# Crystals of two elements: minimum direct gap, effective electron mass and effective hole mass

For 10 crystals of two elements, the minimum direct gap, effective electron mass and effective hole mass were computed at the HSE06 level with VASP. The table gives the results. The crystal structures had been relaxed with r2SCAN+rVV10 before these calculations. The mean atomic mass is not a result of the calculations. It follows directly from the formula.

\begin{tabular}{lrrrr}
\hline
crystal & minimum direct gap (eV) & mean atomic mass (u) & electron mass (mₑ) & hole mass (mₑ) \\
\hline
CO2 (Cmce) & 9.049 & 15 & 0.71 & 2.56 \\
CS2 (Pa-3) & 4.178 & 25 & 1.94 & 1.55 \\
Se2C (Pa-3) & 3.298 & 57 & 1.63 & 1.13 \\
ZnS (Cmcm) & 3.271 & 49 & 0.49 & 0.40 \\
ZrS2 (P6\_3mc) & 2.429 & 52 & 0.73 & 0.81 \\
PtS2 (P6\_3mc) & 1.927 & 86 & 0.33 & 1.35 \\
PbS (Cmcm) & 1.685 & 120 & 0.24 & 0.21 \\
BP (P6\_3/mmc) & 1.352 & 21 & 0.42 & 0.37 \\
TiS2 (P6\_3mc) & 1.154 & 37 & 0.70 & 0.25 \\
PbS2 (P6\_3mc) & 0.999 & 90 & 0.31 & 1.08 \\
\hline
\end{tabular}

At the top of the effective electron mass range stands CS2 with 1.94 mₑ. At the bottom stands PbS with 0.24 mₑ. The effective electron mass and the minimum direct gap tend to move together. Where the effective electron mass is larger, the minimum direct gap is mostly larger too. Compare TiS2 and PtS2: the effective electron mass is 0.70 mₑ for TiS2 and 0.33 mₑ for PtS2, while the minimum direct gap is 1.154 eV and 1.927 eV. Against the tendency, the minimum direct gap of TiS2 is smaller. The comparison of Se2C with CO2 gives one more exception. With 1.63 mₑ, the effective electron mass of Se2C is larger than the 0.71 mₑ of CO2, but the minimum direct gap of Se2C is smaller, 3.298 eV against 9.049 eV. CO2 and TiS2 have nearly the same effective electron mass, 0.71 mₑ and 0.70 mₑ, but clearly different minimum direct gaps, 9.049 eV and 1.154 eV.